For 11 crystals that contain indium, the minimum optical phonon frequency and Young's modulus given here were calculated with PBEsol, using SIESTA.

| crystal | structure | min. optical phonon at Γ (cm⁻¹) | Young's modulus (GPa) |
|---|---|---|---|
| Sc2AlInN4 | C2/m | 152.0 | 323 |
| HfInAu | half-Heusler | 141.1 | 149 |
| In2Pd | antifluorite | 134.0 | 75 |
| GaInO3 | P6_3/mmc | 83.6 | 196 |
| InAgO2 | R-3m | 79.4 | 77 |
| ScInO3 | P6_3/mmc | 67.5 | 166 |
| AlInSbN | P3m1 | 60.2 | 60 |
| In2AsP | P-4m2 | 57.2 | 73 |
| GaInSe2 | P4/mmm | 45.6 | 59 |
| LiInTe2 | I-42d | 38.5 | 28 |
| La3InSi | Pm-3m | 30.0 | 57 |

The minimum optical phonon frequency ranges from 30.0 cm⁻¹ for La3InSi to 152.0 cm⁻¹ for Sc2AlInN4. The Young's modulus and the minimum optical phonon frequency tend to rise together: a higher Young's modulus usually comes with a higher minimum optical phonon frequency. ScInO3 goes against this trend. Its Young's modulus is higher than that of In2Pd, 166 GPa against 75 GPa. Yet its minimum optical phonon frequency is lower, 67.5 cm⁻¹ against 134.0 cm⁻¹.